# Crystals of space group P4/mmm: net spin moments per atom

The net spin moments per atom of 15 crystals of space group P4/mmm were calculated with r2SCAN in VASP and are tabulated below. The crystal structures were relaxed beforehand with PBEsol. Mean atomic mass is fixed by the formula and needs no calculation.

| crystal | mean atomic mass (u) | net moment per atom (μB) |
|---|---|---|
| MnPd6Pt | 111.1 | 0.827 |
| FePd | 81.1 | 1.730 |
| Fe3Co2Ni | 57.3 | 2.195 |
| Co2NiRu | 69.4 | 1.149 |
| La2MnAlSe6 | 83.4 | 0.399 |
| VCo4Ru5 | 79.2 | 1.195 |
| La2VAlO6 | 45.2 | 0.200 |
| Mn3Zn4Cr | 59.8 | 1.706 |
| NbFePb2O6 | 65.9 | 0.478 |
| FeCoPt2 | 126.2 | 0.000 |
| Ti2CoCu | 54.6 | 0.009 |
| AgIr | 150.0 | 0.479 |
| Mn4Al5Ni | 41.3 | 0.996 |
| La2NiSnO6 | 55.1 | 0.200 |
| FeSnPb2O6 | 68.5 | 0.396 |

Here mean atomic mass gives no clear indication of net spin moment per atom. Among these crystals the net spin moment per atom is largest for Fe3Co2Ni (2.195 μB) and smallest for FeCoPt2 (0.000 μB).